The table below lists the minimum optical phonon frequency and maximum zone-centre phonon frequency without LO shift of 13 crystals of space group R-3m, all calculated with PET-OMat-S in UPET 0.3.1.

```
crystal,min. optical phonon at Γ (cm⁻¹),"max. phonon at Γ, no LO shift (cm⁻¹)"
FeCoSi4,100.1,333.33
LiAlO2,227.3,698.17
In2Ni3,79.4,246.14
Si3Ge2,58.2,478.98
Fe4Ni3,-31.6,303.00
FeCoPt2,54.0,244.33
AlInAu2O4,44.0,660.42
NaAgCl2,69.2,181.05
CdGeN2,-90.3,872.23
HgPb3S4,15.7,232.81
CaSi2,154.7,410.24
VNiSi4,159.8,384.07
Al4CuRu,88.2,306.21
```

No obvious pattern links the maximum zone-centre phonon frequency without LO shift of these crystals to their minimum optical phonon frequency. The highest minimum optical phonon frequency in the table belongs to LiAlO2 (227.3 cm⁻¹), and the lowest to CdGeN2 (-90.3 cm⁻¹).

A minus sign on a phonon frequency in this table marks it as imaginary, and a structure with such a frequency is not stable in this form.